**The calculated band gaps of a set of crystals of space group I4_1/amd**

Using LDA in VASP, we calculated the band gaps of 6 crystals of space group I4_1/amd, and the results are collected in the table below. Each structure had first been relaxed with PBE, a separate method from that used for the calculations themselves. The mean atomic mass is given by the formula of each crystal, not by the calculations.

| crystal | mean atomic mass (u) | band gap (eV) |
|---|---|---|
| V2ZnO4 | 33.04 | 0.0 |
| MgWO4 | 45.36 | 4.4 |
| CaWO4 | 47.99 | 4.3 |
| SrWO4 | 55.91 | 4.4 |
| HfO2 | 70.16 | 4.2 |
| Sn | 118.71 | 0.0 |

In this table, the mean atomic mass does not rise or fall in any consistent way with the band gap. Swapping one element for those below it in its group does not change the band gap in one direction: MgWO4 4.4 eV, CaWO4 4.3 eV, SrWO4 4.4 eV.